Here we look at 19 crystals that contain silicon. Their volume per atom and density were calculated with PET-MAD-S 1.6, using UPET 0.3.1, and are given in the table. Unlike the other columns, the mean atomic mass is taken from the formula and not from the calculations.

| crystal | volume per atom (Å³) | mean atomic mass (u) | density (g/cm³) |
|---|---|---|---|
| Al3SiB5 (Amm2) | 9.7 | 18 | 3.12 |
| Si5GePbC5 (Cm) | 13.1 | 40 | 5.09 |
| Ta2SiGe (Pmmm) | 16.2 | 116 | 11.82 |
| LaNbSi2 (Pmn2_1) | 19.5 | 72 | 6.12 |
| Zr2TiPdSi4 (Pm) | 16.5 | 56 | 5.64 |
| Ca2Si (antifluorite) | 30.5 | 36 | 1.96 |
| Si3Sn4C (P3m1) | 24.7 | 71 | 4.80 |
| NbSi7C8 (P3m1) | 10.8 | 24 | 3.70 |
| Ni5Pt2IrSi8 (Pm) | 13.0 | 69 | 8.76 |
| Si6GeC3 (R3m) | 13.9 | 28 | 3.30 |
| Si2Ge3PbN8 (Pm) | 12.5 | 42 | 5.65 |
| WMoSi2Ge2 (Cmmm) | 14.2 | 80 | 9.40 |
| SiO2 (C222_1) | 14.8 | 20 | 2.24 |
| Si3Sn5 (P-43m) | 29.3 | 85 | 4.81 |
| TiSi2 (I4/mmm) | 14.1 | 35 | 4.09 |
| Si5C7 (Cm) | 10.6 | 19 | 2.94 |
| ZrPdSi2 (Pmn2_1) | 15.6 | 63 | 6.75 |
| Si5Ge4SnC2 (Pm) | 18.2 | 48 | 4.37 |
| SiGe2 (I-4m2) | 21.9 | 58 | 4.38 |

Looking at the density, the two ends are Ta2SiGe (11.82 g/cm³) and Ca2Si (1.96 g/cm³). In general, the density and the mean atomic mass go up together, although not in every case.

One case that goes against this is ZrPdSi2 compared with Si3Sn5. With a density of 6.75 g/cm³ against 4.81 g/cm³, ZrPdSi2 has the higher density, but its mean atomic mass of 63 u is lower than the 85 u of Si3Sn5. The lower density of Si3Sn5 comes from the extra space its atoms need. Its volume per atom is 29.3 Å³, while that of ZrPdSi2 is 15.6 Å³. This outweighs the heavier atoms of Si3Sn5.